This entry collects 9 yttrium-doped crystals. For each one, the distance to the site's neighbours, change in volume per atom and density of states near the Fermi level were calculated with PBEsol, and the runs were done in the unnamed code.

| crystal | crystal structure | defect | mean distance to neighbours (Å) | change in volume (%) | DOS within 0.4 eV of the Fermi level (states/eV per atom) |
|---|---|---|---|---|---|
| Pd | fcc | Y-doped, cell of 27 atoms | 2.78 | 2.094 | 1.5 |
| Ru | hcp | Y-doped, cell of 36 atoms | 2.76 | 1.964 | 0.8 |
| W | bcc | Y-doped, cell of 32 atoms | 2.81 | 1.318 | 0.4 |
| Hf4BiAsP2 | P-6m2 | Y-doped, cell of 32 atoms | 2.65 | 1.298 | 0.4 |
| Ta | bcc | Y-doped, cell of 32 atoms | 2.94 | 1.296 | 1.3 |
| Zr2Hf3Sn | Pmm2 | Y-doped, cell of 24 atoms | 3.16 | 1.032 | 1.0 |
| ScTe | NiAs type | Y-doped, +1% biaxial strain in the (0001) plane, cell of 36 atoms | 3.01 | 0.743 | 0.7 |
| ThSi | Pnma | Y-doped, cell of 32 atoms | 3.04 | −0.559 | 0.8 |
| ThSbTe | P4/nmm | Y-doped, cell of 24 atoms | 3.22 | −0.598 | 0.5 |

As a rough rule in this set, the larger the change in volume per atom, the smaller the distance to the site's neighbours, with some pairs breaking the pattern. There are exceptions, Y-doped Pd among them. Its change in volume per atom (2.094 %) is larger than that of Y-doped Hf4BiAsP2 (1.298 %), while its distance to the site's neighbours (2.78 Å) is larger than that of Y-doped Hf4BiAsP2 (2.65 Å). At 2.094 %, Y-doped Pd tops the table in change in volume per atom, while Y-doped ThSbTe sits at the bottom with −0.598 %.